Calculated values of maximum shift of a host atom and defect formation energy for 7 point defects in crystals that contain hafnium follow. Method: MACE-MPA-0+D3(BJ). Program: MACE 0.3.16.

| crystal | crystal structure | defect | max. shift of a host atom (Å) | defect formation energy (eV) |
|---|---|---|---|---|
| ZrHf2N4 | Cmcm | Hf-on-Zr antisite, cell of 42 atoms | 0.041 | -0.273 |
| ZrHfTi2S8 | P2/m | Hf-on-Ti antisite (site 1 of 2), cell of 24 atoms | 0.075 | -0.877 |
| Ba3HfTi2O9 | Pmm2 | Hf-on-Ba antisite (site 2 of 2), cell of 30 atoms | 0.232 | 1.629 |
| Hf2Se3S | P3m1 | Se vacancy (site 6 of 6), cell of 35 atoms | 0.268 | 3.097 |
| Hf3TiO8 | I-42m | H interstitial, cell of 25 atoms | 0.351 | 0.301 |
| HfSnSeS3 | P3m1 | S vacancy (site 1 of 3), cell of 23 atoms | 0.601 | 1.871 |
| ZrHf3Se3S5 | Cm | Hf vacancy (next to 4 S and 2 Se), cell of 23 atoms | 0.899 | 6.697 |

Defect formation energy and maximum shift of a host atom tend to rise together: a higher defect formation energy mostly means a larger maximum shift of a host atom. The tendency fails for the Hf-on-Zr antisite in ZrHf2N4 compared with the Hf-on-Ti antisite in ZrHfTi2S8: defect formation energy -0.273 eV against -0.877 eV, yet maximum shift of a host atom 0.041 Å against 0.075 Å, so its maximum shift of a host atom is smaller despite its higher defect formation energy. Of these crystals, the Hf vacancy in ZrHf3Se3S5 has the largest maximum shift of a host atom, at 0.899 Å, and the Hf-on-Zr antisite in ZrHf2N4 the smallest maximum shift of a host atom, at 0.041 Å. Each defect is neutral, and its energy is for exchange of atoms with the pure elements.